For 9 crystals that contain oxygen, we collect here the effective hole mass, effective electron mass and minimum direct gap as obtained from PBE calculations carried out in Quantum ESPRESSO. The geometries were taken from an earlier relaxation with PBEsol. The column for mean atomic mass is derived from the chemical formula rather than from the calculations.

| crystal | structure | hole mass (mₑ) | electron mass (mₑ) | minimum direct gap (eV) | mean atomic mass (u) |
|---|---|---|---|---|---|
| Zn3CdO4 | P-43m | 0.3 | 0.09 | 0.4 | 46.6 |
| ZrHfPb2O6 | P4mm | 0.6 | 0.33 | 2.7 | 78.0 |
| Bi2SeCl2O | P-4m2 | 0.6 | 0.29 | 1.4 | 97.3 |
| ScGaO3 | P3m1 | 1.1 | 0.39 | 2.8 | 32.5 |
| SrCaO2 | Pnma | 1.3 | 0.43 | 3.2 | 39.9 |
| HfSi2SnO8 | Immm | 1.6 | 0.35 | 2.6 | 40.1 |
| AlGa2InO6 | P-3m1 | 1.7 | 0.25 | 2.3 | 37.7 |
| Sc3TaO7 | C222_1 | 2.0 | 1.52 | 3.6 | 38.9 |
| Hf2In2O7 | C2/m | 2.1 | 0.47 | 2.7 | 63.5 |

Crystals with a larger minimum direct gap tend to have a larger effective electron mass as well. Not every pair follows this pattern. Although ScGaO3 has a larger minimum direct gap than Hf2In2O7, 2.8 eV versus 2.7 eV, its effective electron mass of 0.39 mₑ is smaller than that of Hf2In2O7, which is 0.47 mₑ. At one end of the range stands Sc3TaO7, with a minimum direct gap of 3.6 eV, and at the other Zn3CdO4, with 0.4 eV.